**Density, mean nearest-neighbour distance and effective electron mass of crystals of four elements**

For 9 crystals of four elements, the density, mean nearest-neighbour distance and effective electron mass were calculated with PBEsol in Quantum ESPRESSO 7.5, and the results are collected in the table.

| crystal | density (g/cm³) | mean nearest-neighbour distance (Å) | electron mass (mₑ) |
|---|---|---|---|
| Al4SbAs2P (Amm2) | 3.59 | 2.4418 | 0.206 |
| AlIn2AsP2 (I-4m2) | 4.46 | 2.4822 | 0.078 |
| SrCaTi2O6 (P4/mmm) | 4.58 | 2.0865 | 0.534 |
| ZrTiN2O (Cm) | 5.62 | 2.0304 | 1.174 |
| Al2InCu3O6 (C2/m) | 5.71 | 1.8828 | 0.604 |
| NbInGe2O8 (I-4m2) | 5.83 | 1.8086 | 1.301 |
| YSc2InN4 (I4/mmm) | 5.87 | 2.2998 | 0.304 |
| Zr2HfTiO8 (C2/m) | 6.18 | 2.0121 | 1.071 |
| ZrHfPb2O6 (Fm-3m) | 9.20 | 2.2318 | 0.265 |

The largest effective electron mass in the table belongs to NbInGe2O8 (1.301 mₑ), the smallest to AlIn2AsP2 (0.078 mₑ). As a rule, a larger mean nearest-neighbour distance goes with a smaller effective electron mass, though the pattern is not strict. The trend does not hold everywhere. Compared with Al2InCu3O6, ZrTiN2O has a larger mean nearest-neighbour distance (2.0304 Å against 1.8828 Å), but its effective electron mass is larger (1.174 mₑ against 0.604 mₑ).